Calculated elastic constant C12, effective electron mass and Poisson's ratio for crystals that contain oxygen

The 13 crystals that contain oxygen in the following table were each treated with PBEsol in VASP 6.6.1, and the table shows the calculated elastic constant C12, effective electron mass and Poisson's ratio.

| crystal | structure | C12 (GPa) | electron mass (mₑ) | Poisson's ratio |
|---|---|---|---|---|
| CuRhO2 | R-3m | 113.3 | 0.52 | 0.39 |
| ZnWPb2O6 | Fm-3m | 126.7 | 1.37 | 0.35 |
| CdMoSiO6 | P312 | 163.0 | 1.12 | 0.33 |
| Sc2SnPbO6 | R3 | 129.5 | 0.75 | 0.32 |
| LuAlIn2O6 | R3 | 157.4 | 0.29 | 0.31 |
| La2SnPbO6 | R-3 | 104.9 | 0.96 | 0.31 |
| YGaO3 | P3m1 | 123.2 | 0.27 | 0.31 |
| Sr2HfPbO6 | Fm-3m | 80.2 | 0.32 | 0.29 |
| NaLaSn2O6 | P4/mmm | 74.4 | 0.22 | 0.29 |
| SrCaSn2O6 | Fm-3m | 81.8 | 0.21 | 0.26 |
| Ba2ZrTiO6 | Fm-3m | 97.9 | 0.59 | 0.24 |
| Ba3HfSn2O9 | P-3m1 | 92.7 | 0.29 | 0.24 |
| KTaO3 | cubic perovskite | 78.0 | 0.38 | 0.24 |

The Poisson's ratio and the elastic constant C12 broadly move together. A crystal with a higher Poisson's ratio will usually have a higher elastic constant C12, though not always. CuRhO2 and LuAlIn2O6 go against this tendency. The Poisson's ratio is higher for CuRhO2 (0.39) than for LuAlIn2O6 (0.31), whereas the elastic constant C12 of CuRhO2, 113.3 GPa, is lower than that of LuAlIn2O6, 157.4 GPa. NaLaSn2O6 and Ba2ZrTiO6 also go against the trend. The Poisson's ratio of NaLaSn2O6 is higher than that of Ba2ZrTiO6 (0.29 and 0.24 respectively), but the elastic constant C12 of NaLaSn2O6, at 74.4 GPa, is lower than the 97.9 GPa found for Ba2ZrTiO6.